## Band gaps of crystals of space group C2/m that contain tellurium

For 8 crystals of space group C2/m that contain tellurium, the band gaps were calculated with LDA, using VASP 6.6.1, and the results are collected in the following table. Prior to these calculations, all structures were relaxed with PBEsol. It should be kept in mind that the mean atomic mass is determined by the formula, not by the calculations. As a rule, LDA gives band gaps that are smaller than measured.

| crystal | band gap (eV) | mean atomic mass (u) |
|---|---|---|
| HfW2SnTe8 | 0.000 | 140.47 |
| In2BiSbTe4 | 0.000 | 133.85 |
| Hg8Te4Se3S | 0.000 | 149.01 |
| Pb6TeSe2S3 | 0.177 | 135.41 |
| Pb5Te2Se3 | 0.286 | 152.81 |
| Pb8Te4Se3S | 0.367 | 152.31 |
| Cs2BiSbTe4 | 0.738 | 138.37 |
| K2BiSbTe4 | 0.786 | 114.92 |

Of the crystals in the table, 3 contain antimony. Their mean band gap is 0.508 eV, while that of the remaining crystals is 0.166 eV. No clear relation between the mean atomic mass and the band gap is evident in this table.